The table below lists density and volume per atom for 14 crystals of space group R-3m. All values were calculated at the PBE level with the unnamed plane-wave code.

```json
[
  {"crystal": "B2O", "density (g/cm³)": 3.13, "volume per atom (Å³)": 6.66},
  {"crystal": "Si3Se2", "density (g/cm³)": 4.10, "volume per atom (Å³)": 19.60},
  {"crystal": "B3C", "density (g/cm³)": 2.19, "volume per atom (Å³)": 8.41},
  {"crystal": "B3Se2", "density (g/cm³)": 4.87, "volume per atom (Å³)": 12.99},
  {"crystal": "GaP", "density (g/cm³)": 3.98, "volume per atom (Å³)": 21.03},
  {"crystal": "CsOs", "density (g/cm³)": 10.63, "volume per atom (Å³)": 25.23},
  {"crystal": "Na2H3", "density (g/cm³)": 1.45, "volume per atom (Å³)": 11.24},
  {"crystal": "Nb2H3", "density (g/cm³)": 5.50, "volume per atom (Å³)": 11.40},
  {"crystal": "Cd2Se3S", "density (g/cm³)": 5.12, "volume per atom (Å³)": 26.67},
  {"crystal": "ScAl2N3", "density (g/cm³)": 2.70, "volume per atom (Å³)": 14.44},
  {"crystal": "La2Re", "density (g/cm³)": 7.07, "volume per atom (Å³)": 36.34},
  {"crystal": "AlH", "density (g/cm³)": 2.45, "volume per atom (Å³)": 9.48},
  {"crystal": "AgPd2", "density (g/cm³)": 11.09, "volume per atom (Å³)": 16.01},
  {"crystal": "Ge4Sn", "density (g/cm³)": 6.29, "volume per atom (Å³)": 21.62}
]
```

In this table the volume per atom is largest for La2Re and smallest for B2O, with values of 36.34 Å³ and 6.66 Å³. Crystals with a larger volume per atom tend to have a higher density as well, though not in every case. A counterexample is Cd2Se3S against AgPd2: its volume per atom is larger (26.67 Å³ against 16.01 Å³), but its density of 5.12 g/cm³ is lower than the 11.09 g/cm³ of AgPd2. Dividing the mean atomic mass (u) by the volume per atom (Å³) and multiplying by 1.6605 gives the density in g/cm³. The mean volume per atom is 9.35 Å³ over the 3 crystals that contain boron and 19.37 Å³ over all other entries. Na2H3 and Nb2H3 have nearly the same volume per atom (11.24 Å³ and 11.40 Å³) but clearly different densities (1.45 g/cm³ and 5.50 g/cm³).